Here you will find 12 crystals of space group P4/mmm, each with its elastic constant C12, net spin moment per atom and degree of spin polarisation near the Fermi level. None of these values are measured. They come from PBE calculations run in the unnamed code.

| crystal | C12 (GPa) | net moment per atom (μB) | degree of spin polarisation (%) |
|---|---|---|---|
| Fe2NiRu | 187.1 | 1.7 | 25 |
| AlFe2Co | 180.5 | 1.5 | 68 |
| GaFe2Co | 180.3 | 1.5 | 75 |
| Al2CoPt | 164.9 | 0.2 | 22 |
| MnFe6Co | 150.7 | 2.0 | 27 |
| InFe2Co | 149.8 | 1.6 | 64 |
| MnCoNi6 | 146.8 | 1.1 | 65 |
| FeNi4Ir2Ge | 117.2 | 0.7 | 17 |
| Ti2MnFe | 107.0 | 0.1 | 45 |
| FeHgPt2 | 101.6 | 0.9 | 52 |
| Al2CoCu | 101.0 | 0.1 | 4 |
| Ba2MnHgS4 | 3.8 | 0.5 | 71 |

- The elastic constant C12 ranges from 3.8 GPa for Ba2MnHgS4 to 187.1 GPa for Fe2NiRu.
- Across the table, a larger net spin moment per atom tends to go with a higher elastic constant C12.
- Compare MnFe6Co with AlFe2Co. Although MnFe6Co has the larger net spin moment per atom (2.0 μB, against 1.5 μB), its elastic constant C12 of 150.7 GPa is lower than the 180.5 GPa of AlFe2Co.
- Take the series AlFe2Co 180.5 GPa, GaFe2Co 180.3 GPa, InFe2Co 149.8 GPa. One element is replaced by the next one down its group each time, and each step lowers the elastic constant C12.
- The mean elastic constant C12 is 153.4 GPa among the 7 crystals that contain cobalt and 103.3 GPa among the others.